# Data brief: mean nearest-neighbour distance and density of crystals of space group R3m

Using VASP 6.6.1, r2SCAN calculations were carried out for 10 crystals of space group R3m. The table holds their calculated mean nearest-neighbour distance and density.

| crystal | mean nearest-neighbour distance (Å) | density (g/cm³) |
|---|---|---|
| CsRbBr2O6 | 1.965 | 4.1 |
| Si3Ge3SnC | 2.189 | 4.6 |
| Si4Ge | 2.362 | 3.0 |
| Zn3CdSeS3 | 2.386 | 4.6 |
| Zn2TeS | 2.416 | 5.0 |
| AlGa4Sb2As3 | 2.504 | 5.1 |
| In5SbAs4 | 2.660 | 5.5 |
| CsRbLiInCl6 | 2.747 | 3.3 |
| RbYBr2Cl2 | 2.884 | 3.5 |
| K4PbTeC | 2.976 | 2.8 |

No clear relation between the mean nearest-neighbour distance and the density appeared in this table.